# Table: minimum direct gap, ionisation energy and surface energy for films with (110) faces

In this table you will find 11 films with (110) faces. I computed their minimum direct gap, ionisation energy and surface energy with PBEsol, running SIESTA.

```
crystal,crystal structure,film,minimum direct gap (eV),ionisation energy (eV),surface energy (J/m²)
LaNiBi(110),half-Heusler,9.4 Å,0.5,3.3,1.2
ScAlN2(110),P4/mmm,6.4 Å,1.3,3.5,1.3
Sc2GaN3(110),I4/mmm,4.4 Å,1.3,3.7,1.2
GaAlN2(110),P4/mmm,10.4 Å,1.3,4.4,1.3
HgTe(110),zinc blende,14.0 Å,0.6,4.8,0.3
MgSiN2(110),I-42d,4.9 Å,2.3,4.9,2.3
Mg2ZnCdO4(110),P4mm,4.4 Å,2.0,5.0,0.9
TlBr(110),rock salt,18.6 Å,2.2,5.1,0.2
Cs2PtH6(110),Fm-3m,12.5 Å,3.9,5.1,0.2
GaAgSe2(110),I-42d,8.6 Å,1.5,5.6,0.4
Cs2PtBr6(110),Fm-3m,3.8 Å,1.7,5.9,0.2
```

Among the 4 crystals that contain nitrogen, the surface energy averages 1.5 J/m². Among the others it averages 0.5 J/m². Where the ionisation energy is higher, the surface energy is mostly lower. I would point to MgSiN2(110) and LaNiBi(110) as a case that goes against this. Although MgSiN2(110) has the higher ionisation energy (4.9 eV, compared with 3.3 eV), its surface energy (2.3 J/m²) is higher than that of LaNiBi(110) (1.2 J/m²).